# Films that contain antimony, calculated ionisation energy and band gap

The following ionisation energy and band gap of 10 films that contain antimony come from calculations I ran in Quantum ESPRESSO 7.5 with PBEsol.

| crystal | crystal structure | film | ionisation energy (eV) | band gap (eV) |
|---|---|---|---|---|
| Ga3SbAs2(010) | Cc | 3.6 Å | 5.175 | 1.498 |
| Al6SbAsP4(010) | Cm | 17.9 Å | 5.094 | 0.517 |
| Ga2In2SbAs3(11-20) | R3m | 8.5 Å | 4.855 | 0.919 |
| SrHfBiSb(11-20) | R3m | 4.3 Å | 4.214 | 0.746 |
| In5SbAs4(11-20) | R3m | 4.4 Å | 5.044 | 1.387 |
| AlInSbP(11-20) | P3m1 | 8.5 Å | 5.156 | 1.313 |
| Cd2Si2SbP3(11-20) | – | 8 Å, Sb at the surface | 4.818 | 0.400 |
| Ga2InSb3(100) | Imm2 | 4.4 Å | 4.818 | 0.952 |
| Li2NbSbO6(11-20) | R-3 | 10.3 Å | 7.232 | 2.260 |
| GaInSbAs(11-20) | P3m1 | 8.6 Å | 4.914 | 1.049 |

The band gap ranges from 0.400 eV for Cd2Si2SbP3(11-20) to 2.260 eV for Li2NbSbO6(11-20). Where the ionisation energy is higher, the band gap tends to be larger too. Al6SbAsP4(010) goes against this. Its ionisation energy is higher than that of Ga2InSb3(100) (5.094 eV against 4.818 eV), yet its band gap is smaller (0.517 eV against 0.952 eV).